**Single layers that contain tellurium compared by work function and density of states near the Fermi level**

Below are the work function and density of states near the Fermi level of 6 single layers that contain tellurium. All values come from LDA calculations run in VASP 6.6.1. Before these calculations, all structures were relaxed with r2SCAN.

| crystal | work function (eV) | DOS within 0.2 eV of the Fermi level (states/eV per atom) |
|---|---|---|
| NbTeSe | 5.5 | 0.98 |
| NbMoTe4 | 5.3 | 0.79 |
| ZrHfSn2Te8 | 5.3 | 0.37 |
| Zr4Te5Se3 | 5.1 | 0.25 |
| Hf4Te5Se3 | 5.0 | 0.22 |
| Ti4Te5Se3 | 5.2 | 0.44 |

Of all the crystals listed, NbTeSe has the highest density of states near the Fermi level at 0.98 states/eV per atom, while Hf4Te5Se3 has the lowest at 0.22 states/eV per atom. Broadly speaking, the crystals whose density of states near the Fermi level is higher are also the ones whose work function is larger. For Ti4Te5Se3 against ZrHfSn2Te8 it works the other way: the higher density of states near the Fermi level belongs to Ti4Te5Se3 (0.44 states/eV per atom against 0.37 states/eV per atom), but the work function of Ti4Te5Se3 is smaller (5.2 eV against 5.3 eV).